Crystals that contain bromine: volume per atom and density

For this report I calculated the volume per atom and density of 7 crystals that contain bromine, using PBEsol+SOC in VASP 6.6.1, and the results are gathered in the table below. The mean atomic mass is fixed by the formula, so it is not one of the calculated results.

| crystal | volume per atom (Å³) | mean atomic mass (u) | density (g/cm³) |
|---|---|---|---|
| LiBr (rock salt) | 19.8 | 43 | 3.6 |
| RbBr (rock salt) | 40.2 | 83 | 3.4 |
| KBr (rock salt) | 35.1 | 60 | 2.8 |
| CsBr (CsCl type) | 38.1 | 106 | 4.6 |
| CsPbBr3 (cubic perovskite) | 40.5 | 116 | 4.8 |
| AgBr (rock salt) | 22.9 | 94 | 6.8 |
| TlBr (CsCl type) | 30.0 | 142 | 7.9 |

Crystals whose density is higher mostly turn out to have a higher mean atomic mass as well. LiBr and RbBr are a case where the tendency fails, since LiBr has the higher density (3.6 g/cm³ compared with 3.4 g/cm³) but a mean atomic mass that is lower (43 u compared with 83 u). It may seem surprising that RbBr is less dense than LiBr when its atoms are heavier. The explanation is that they take up more room, 40.2 Å³ per atom compared with 19.8 Å³, and since density is mean atomic mass over volume per atom, this is enough to give RbBr the lower density. TlBr comes out with the highest density in the table, 7.9 g/cm³, whilst KBr has the lowest density, 2.8 g/cm³. If the table is split into the 4 crystals that have the rock-salt structure and the remainder, the mean density is 4.2 g/cm³ for the first group and 5.8 g/cm³ for the second.